The following table contains calculated values: the density of states near the Fermi level and work function of 18 films with (11-20) faces, obtained with PBE in VASP.

```
crystal           crystal structure                    film  DOS within 0.2 eV of the Fermi level (states/eV per atom)  work function (eV)
RhRu(11-20)                    R-3m                   4.0 Å                                                        1.6                 4.4
CaSi2(11-20)                   R-3m                   5.8 Å                                                        0.4                 3.6
Lu(11-20)                       hcp                   8.8 Å                                                        1.9                 3.1
Hf4C3N(11-20)                  R-3m                   8.2 Å                                                        0.3                 3.5
SrAl2GaSi(11-20)              P-3m1                   6.3 Å                                                        0.2                 3.5
Ru2N(11-20)                    R-3m                   4.1 Å                                                        1.1                 5.2
CoCu(11-20)                    R-3m                   3.7 Å                                                        1.1                 4.4
Re(11-20)                       hcp                   5.5 Å                                                        1.0                 4.6
Ga3CoCu(11-20)                 P3m1                   6.2 Å                                                        0.5                 4.6
LaY(11-20)                      R3m                   5.5 Å                                                        2.1                 2.8
Mo3P2N(11-20)                     –  10 Å, N at the surface                                                        0.7                 4.0
Nb2CN(11-20)                   R-3m                   7.9 Å                                                        0.4                 3.7
Cu2PBr(11-20)                   R3m                   3.6 Å                                                        0.4                 5.0
ZrAl(11-20)                 WC type                   6.1 Å                                                        0.7                 3.1
ZrTi3N4(11-20)                 R-3m                   7.7 Å                                                        0.5                 2.9
MnFeSe2(11-20)                P-3m1                   5.7 Å                                                        0.9                 4.7
Rh(11-20)                         –  8 Å, Rh at the surface                                                        1.6                 4.6
HfTiN2(11-20)                 P-6m2                   4.6 Å                                                        0.7                 3.7
```

The density of states near the Fermi level does not follow the work function in any evident way here. The highest density of states near the Fermi level is found for LaY(11-20) and the lowest for SrAl2GaSi(11-20).